Results for crystals of space group I-42d that contain antimony: density and lattice parameter c

Calculations with PET-OMat-S+D3(BJ) in UPET 0.3.1 yield the density and lattice parameter c for 6 crystals of space group I-42d that contain antimony. These values make up the table. The mean atomic mass in the table comes from the chemical formula, not from the calculations.

```
crystal     density (g/cm³)   c (Å)  mean atomic mass (u)
Hf2InPt2Sb            12.98  12.652                163.95
Ga2BiSb                6.41  12.483                117.55
Ti2GaPt2Sb            10.17  12.059                112.90
ZnSnSb2                5.66  12.702                106.90
Al2BiSb                5.22  12.513                 96.18
MgGeSb2                4.54  12.091                 85.11
```

The mean atomic mass and the lattice parameter c show no clear relation in this table. The lattice parameter c is largest for ZnSnSb2 (12.702 Å). It is smallest for Ti2GaPt2Sb (12.059 Å).